The following table reports calculated mean nearest-neighbour distance and surface energy for 19 films that contain carbon, obtained with PBE in GPAW.

```json
[
  {"crystal": "SiGe2C(11-20)", "crystal structure": "P3m1", "film": "7.2 Å", "mean nearest-neighbour distance (Å)": 2.0734, "surface energy (J/m²)": 0.6},
  {"crystal": "Ge5C(100)", "crystal structure": "Imm2", "film": "5.7 Å", "mean nearest-neighbour distance (Å)": 2.1627, "surface energy (J/m²)": 0.9},
  {"crystal": "Si3C(11-20)", "crystal structure": "R3m", "film": "6.8 Å", "mean nearest-neighbour distance (Å)": 1.9919, "surface energy (J/m²)": 0.9},
  {"crystal": "Ga2CS(11-20)", "crystal structure": "R3m", "film": "7.0 Å", "mean nearest-neighbour distance (Å)": 2.0747, "surface energy (J/m²)": 1.0},
  {"crystal": "Si2GeC(100)", "crystal structure": "Pmn2_1", "film": "6.9 Å", "mean nearest-neighbour distance (Å)": 1.9904, "surface energy (J/m²)": 1.0},
  {"crystal": "CaSc2CO2(100)", "crystal structure": "I4/mmm", "film": "5.9 Å", "mean nearest-neighbour distance (Å)": 2.1634, "surface energy (J/m²)": 1.2},
  {"crystal": "SiC(001)", "crystal structure": "rock salt", "film": "4.1 Å", "mean nearest-neighbour distance (Å)": 2.0155, "surface energy (J/m²)": 1.4},
  {"crystal": "ZrSiC2(11-20)", "crystal structure": "P6_3mc", "film": "5.0 Å", "mean nearest-neighbour distance (Å)": 1.9245, "surface energy (J/m²)": 1.4},
  {"crystal": "NbGaC2(10-10)", "crystal structure": "P6_3mc", "film": "14.9 Å", "mean nearest-neighbour distance (Å)": 1.9992, "surface energy (J/m²)": 1.6},
  {"crystal": "TiC(0001)", "crystal structure": "P6_3/mmc", "film": "17.2 Å", "mean nearest-neighbour distance (Å)": 2.0825, "surface energy (J/m²)": 1.7},
  {"crystal": "MoSiC2(11-20)", "crystal structure": "R3m", "film": "9.3 Å", "mean nearest-neighbour distance (Å)": 1.9065, "surface energy (J/m²)": 1.8},
  {"crystal": "TiSiC2(11-20)", "crystal structure": "R3m", "film": "8.0 Å", "mean nearest-neighbour distance (Å)": 1.8982, "surface energy (J/m²)": 1.9},
  {"crystal": "YIrC2(010)", "crystal structure": "Amm2", "film": "11.6 Å", "mean nearest-neighbour distance (Å)": 1.8504, "surface energy (J/m²)": 2.0},
  {"crystal": "Ti2C(11-20)", "crystal structure": "R-3m", "film": "7.7 Å", "mean nearest-neighbour distance (Å)": 2.0653, "surface energy (J/m²)": 2.9},
  {"crystal": "Ti3CN2(10-10)", "crystal structure": "P-3m1", "film": "5.2 Å", "mean nearest-neighbour distance (Å)": 1.9380, "surface energy (J/m²)": 3.0},
  {"crystal": "Mo2C(11-20)", "crystal structure": "P-3m1", "film": "4.6 Å", "mean nearest-neighbour distance (Å)": 2.0598, "surface energy (J/m²)": 3.0},
  {"crystal": "TiTa4WC6(010)", "crystal structure": "C2/m", "film": "9.4 Å", "mean nearest-neighbour distance (Å)": 2.1441, "surface energy (J/m²)": 3.3},
  {"crystal": "TiTa2C3(001)", "crystal structure": "Immm", "film": "18.8 Å", "mean nearest-neighbour distance (Å)": 2.1817, "surface energy (J/m²)": 3.7},
  {"crystal": "WC(11-20)", "crystal structure": "WC type", "film": "5.8 Å", "mean nearest-neighbour distance (Å)": 2.1002, "surface energy (J/m²)": 3.8}
]
```

No systematic correlation between the mean nearest-neighbour distance and the surface energy is apparent in these data. A comparison of Ga2CS(11-20) and Ti2C(11-20) reveals a clear difference in surface energy (1.0 J/m² and 2.9 J/m²) despite nearly equal values of the mean nearest-neighbour distance (2.0747 Å and 2.0653 Å). Among the crystals considered, TiTa2C3(001) has the largest mean nearest-neighbour distance (2.1817 Å), whereas YIrC2(010) has the smallest mean nearest-neighbour distance (1.8504 Å).